### Table of outward shift of the neighbours and gap between filled and empty levels, point defects in crystals that contain gallium

Listed: outward shift of the neighbours and gap between filled and empty levels of 16 point defects in crystals that contain gallium. All values were calculated with PBEsol in Quantum ESPRESSO 7.5.

| crystal | crystal structure | defect | mean outward shift of neighbours (Å) | gap between filled and empty levels (eV) |
|---|---|---|---|---|
| AlGaPN | P3m1 | P-on-N antisite, cell of 36 atoms | 0.29 | 0.000 |
| GaInCdO4 | R3m | In vacancy, cell of 27 atoms | 0.22 | 0.000 |
| Al3GaO6 | R3 | Al vacancy (site 3 of 3), cell of 39 atoms | 0.16 | 0.000 |
| GaP | R-3m | Ga-on-P antisite, +0.75% biaxial strain in the (0001) plane, cell of 28 atoms | 0.08 | 0.000 |
| GaInN2 | R3m | N vacancy (next to 3 Ga and 1 In), cell of 27 atoms | 0.05 | 0.000 |
| AlGa2N3 | Imm2 | Ga-on-Al antisite, cell of 30 atoms | 0.05 | 2.319 |
| GaInP2 | P3m1 | Ga-on-P antisite (next to 1 Ga and 3 In), cell of 36 atoms | 0.05 | 0.000 |
| Al2GaIn3As6 | P3m1 | Ga-on-As antisite (site 2 of 6), cell of 36 atoms | -0.01 | 0.000 |
| Al3Ga2BN6 | P31m | Al-on-Ga antisite, cell of 36 atoms | -0.05 | 3.475 |
| Ga3AlN4 | P-43m | Al-on-Ga antisite, cell of 32 atoms | -0.05 | 2.392 |
| ScGa2InO6 | R3 | Ga-on-In antisite, cell of 40 atoms | -0.11 | 2.813 |
| GaIn2As3 | I-4m2 | Ga-on-In antisite, cell of 30 atoms | -0.14 | 0.000 |
| Al2GaInN4 | Pm | Al-on-In antisite, cell of 32 atoms | -0.19 | 2.107 |
| Ga5InP6 | Pmm2 | P vacancy (site 2 of 4), cell of 23 atoms | -0.20 | 0.000 |
| Ga3InP4 | R3m | In vacancy, cell of 31 atoms | -0.32 | 0.000 |
| GaIn4As5 | R3m | As vacancy (site 2 of 5), cell of 29 atoms | -0.34 | 0.000 |

The P-on-N antisite in AlGaPN has the largest outward shift of the neighbours (0.29 Å) and the As vacancy in GaIn4As5 the smallest outward shift of the neighbours (-0.34 Å). Sorting by the gap between filled and empty levels gives no clear ordering of the outward shift of the neighbours.